We calculate the maximum zone-centre phonon frequency without LO shift, minimum optical phonon frequency, product of resistivity and mean free path and basal-plane Drude plasma energy of 15 crystals of space group R-3m with PBEsol, using the unnamed code, and collect the results in the table below.

```
crystal   max. phonon at Γ, no LO shift (cm⁻¹)  min. optical phonon at Γ (cm⁻¹)  resistivity × mean free path (×10⁻¹⁶ Ω m²)  basal-plane Drude plasma energy (eV)
ZrTiC2                                   686.3                           225.30                                        27.5                                  3.29
Ta2Al3Pt                                 549.5                            89.39                                        15.8                                  3.77
Ta2C                                     687.7                           135.82                                        11.1                                  4.28
NaTiO2                                   595.5                           192.07                                        12.2                                  4.70
Sc2AsSe                                  263.0                           161.63                                        14.3                                  4.94
Hf2GaC                                   606.5                           117.82                                        16.5                                  5.11
InCd2N                                   351.3                            40.37                                        14.8                                  5.59
LaHfN2                                   565.2                           104.22                                        13.4                                  5.61
PdRuO2                                   642.1                           123.42                                         8.4                                  5.71
TaSiGe2                                  270.3                           105.76                                        12.3                                  5.77
AlPt                                     313.4                           165.81                                        10.6                                  6.05
TiAlC2                                   685.7                           224.97                                         8.5                                  6.20
Ta2Nb3                                   191.2                           113.42                                         5.4                                  7.46
Zn3In2                                   207.5                            43.84                                         9.9                                  8.37
Zn3Ga2                                   188.5                            55.36                                         6.8                                  9.85
```

Crystals with a larger product of resistivity and mean free path mostly have a lower basal-plane Drude plasma energy. A case that does not fit is the comparison of InCd2N (product of resistivity and mean free path 14.8 ×10⁻¹⁶ Ω m², basal-plane Drude plasma energy 5.59 eV) with Ta2C (product of resistivity and mean free path 11.1 ×10⁻¹⁶ Ω m², basal-plane Drude plasma energy 4.28 eV), where the larger product of resistivity and mean free path is accompanied by a higher basal-plane Drude plasma energy.